### Formation energy and volume per atom in crystals that contain lithium

Listed here are 8 crystals that contain lithium with their formation energy and volume per atom, as calculated with PBEsol in VASP.

```
crystal	structure	formation energy (eV/atom)	volume per atom (Å³)
NaLiBr2	P4/mmm	-1.6433	23.22
LiBiS2	R-3m	-0.7831	20.77
NaLiIr2O6	R3	-1.1167	10.34
LiF	wurtzite	-2.9530	9.98
LiPt	P2_13	-0.3081	12.96
SrLi2	cubic Laves	0.0048	31.28
Li4WO4	I4/m	-1.9868	10.33
NaLiTe	Pnma	-0.9893	23.95
```

I find the highest formation energy for SrLi2 and the lowest for LiF, at 0.0048 eV/atom and -2.9530 eV/atom respectively. I see a general tendency for the volume per atom to be larger in crystals whose formation energy is higher. The volume per atom of LiPt is smaller than that of NaLiBr2 (12.96 Å³ against 23.22 Å³), even though LiPt has the higher formation energy (-0.3081 eV/atom against -1.6433 eV/atom).